### Properties of point defects in crystals that contain oxygen: maximum atomic spin moment and outward shift of the neighbours

This table contains maximum atomic spin moment and outward shift of the neighbours of 17 point defects in crystals that contain oxygen, computed at the r2SCAN+D3(BJ)-ATM level with the unnamed plane-wave code.

```
crystal	crystal structure	defect	max. spin moment of an atom (μB)	mean outward shift of neighbours (Å)
GeO2	P3_221	Ge vacancy, cell of 26 atoms	0.805	-0.06
Sr2MgWO6	I4/m	Mg vacancy, cell of 39 atoms	0.187	0.06
GeSnO4	Cmmm	Sn vacancy, cell of 23 atoms	0.733	0.04
Ba2ZrTiO6	P4mm	Ti vacancy, cell of 39 atoms	0.847	0.13
Sr3GeO5	P-43m	Ge vacancy, cell of 35 atoms	0.699	0.32
VClO	Pmmn	Cl vacancy, +1.5% biaxial strain in the (001) plane, cell of 23 atoms	1.753	0.27
Ga3InCu4O8	P2/m	Cu vacancy (site 1 of 2), cell of 31 atoms	0.154	0.05
LaYTa2O8	C2	Ta vacancy (site 1 of 2), cell of 23 atoms	0.299	-0.51
Ga4CdO7	C2/c	Ga vacancy (site 2 of 2), cell of 23 atoms	0.789	0.16
SnSiO4	C222_1	Sn vacancy, cell of 23 atoms	0.686	0.25
CaRu2O6	P-31m	O vacancy, cell of 26 atoms	1.654	-0.07
Y2Si2O7	C2/m	Y vacancy, cell of 32 atoms	0.522	0.35
Al2O3	C2/m	Al vacancy (6-fold site), cell of 29 atoms	0.605	0.20
LiRuBi2O6	P2_1/c	Bi-on-Li antisite, cell of 40 atoms	1.612	0.09
ZrHf2TiO8	P-42m	Zr vacancy, cell of 47 atoms	0.334	0.21
GaCuO2	R-3m	Ga vacancy, cell of 27 atoms	0.344	0.19
Al2Ga2SnO8	C2/m	Al vacancy, cell of 38 atoms	0.624	0.14
```

The outward shift of the neighbours is largest for the Y vacancy in Y2Si2O7 and smallest for the Ta vacancy in LaYTa2O8, with values of 0.35 Å and -0.51 Å respectively. No consistent tendency links the maximum atomic spin moment to the outward shift of the neighbours among the listed crystals.